## Computed maximum atomic spin moment, change in volume per atom and distance to the site's neighbours for a set of point defects in crystals that contain oxygen

For 9 point defects in crystals that contain oxygen, the maximum atomic spin moment, change in volume per atom and distance to the site's neighbours were calculated with r2SCANh using the unnamed plane-wave code. The results are given in the table below.

```
crystal    crystal structure                      defect  max. spin moment of an atom (μB)  change in volume (%)  mean distance to neighbours (Å)
LiLa2FeO6                R-3  Ir-doped, cell of 40 atoms                              2.62                   2.2                             1.94
ScTaO4                  P2/c                    12.5% Ir                              0.97                  -0.3                             1.97
CrIn2TeO8               Cmmm  Br-doped, cell of 24 atoms                              2.43                   5.7                             2.32
GeNi2O4               spinel  Br-doped, cell of 28 atoms                              1.72                   5.7                             2.37
SrTiO3                I4/mcm  Ba-doped, cell of 40 atoms                              0.34                   6.8                             2.33
Sc2Ge2O7                C2/m   P-doped, cell of 33 atoms                              0.40                   3.8                             2.14
HfO2                P4_2/nmc  Re-doped, cell of 48 atoms                              0.59                  -0.9                             1.99
SiO2                   I-42d                    6.25% Fe                              3.20                   0.1                             1.76
Ca2SnO4                 Pbam  Au-doped, cell of 28 atoms                              0.35                   0.1                             2.14
```

Crystals with a larger change in volume per atom generally had a larger distance to the site's neighbours, although the trend was not strict. The trend was broken by SiO2 with 6.25% Fe and Re-doped HfO2: although the change in volume per atom was larger for SiO2 with 6.25% Fe (0.1 %) than for Re-doped HfO2 (-0.9 %), the distance to the site's neighbours of SiO2 with 6.25% Fe was smaller, at 1.76 Å against 1.99 Å. Of the crystals in the table, Br-doped GeNi2O4 had the largest distance to the site's neighbours (2.37 Å) and SiO2 with 6.25% Fe the smallest distance to the site's neighbours (1.76 Å).